For 6 films with (001) faces that contain copper, density of states near the Fermi level, maximum atomic spin moment and work function were calculated with PBEsol using SIESTA 5.4.2. The results are given below. The crystal structures were relaxed beforehand with PBE.

```json
[
  {"crystal": "MnCu5(001)", "crystal structure": "P2/m", "film": "19.0 Å", "DOS within 0.2 eV of the Fermi level (states/eV per atom)": 0.44, "max. spin moment of an atom (μB)": 3.6, "work function (eV)": 4.8},
  {"crystal": "Mn3Cu2O5(001)", "crystal structure": "–", "film": "11 Å, Cu at the surface", "DOS within 0.2 eV of the Fermi level (states/eV per atom)": 0.40, "max. spin moment of an atom (μB)": 4.3, "work function (eV)": 4.6},
  {"crystal": "AlCo2Cu2(001)", "crystal structure": "I4/mmm", "film": "21.9 Å", "DOS within 0.2 eV of the Fermi level (states/eV per atom)": 1.14, "max. spin moment of an atom (μB)": 0.9, "work function (eV)": 4.4},
  {"crystal": "Ti3Al2Cu(001)", "crystal structure": "P2/m", "film": "20.4 Å", "DOS within 0.2 eV of the Fermi level (states/eV per atom)": 1.05, "max. spin moment of an atom (μB)": 0.8, "work function (eV)": 4.2},
  {"crystal": "Ni2Cu3(001)", "crystal structure": "Immm", "film": "19.0 Å", "DOS within 0.2 eV of the Fermi level (states/eV per atom)": 1.05, "max. spin moment of an atom (μB)": 0.4, "work function (eV)": 4.1},
  {"crystal": "Fe2CuAuBi2(001)", "crystal structure": "P-4m2", "film": "22.7 Å", "DOS within 0.2 eV of the Fermi level (states/eV per atom)": 1.03, "max. spin moment of an atom (μB)": 2.8, "work function (eV)": 3.8}
]
```

Density of states near the Fermi level and maximum atomic spin moment tend to move in opposite directions in this table. The tendency does not hold for AlCo2Cu2(001) compared with Ni2Cu3(001). Although the density of states near the Fermi level of AlCo2Cu2(001) is higher (1.14 states/eV per atom against 1.05 states/eV per atom), its maximum atomic spin moment, 0.9 μB, is larger than the 0.4 μB of Ni2Cu3(001). The largest maximum atomic spin moment in the table belongs to Mn3Cu2O5(001) (4.3 μB), the smallest to Ni2Cu3(001) (0.4 μB).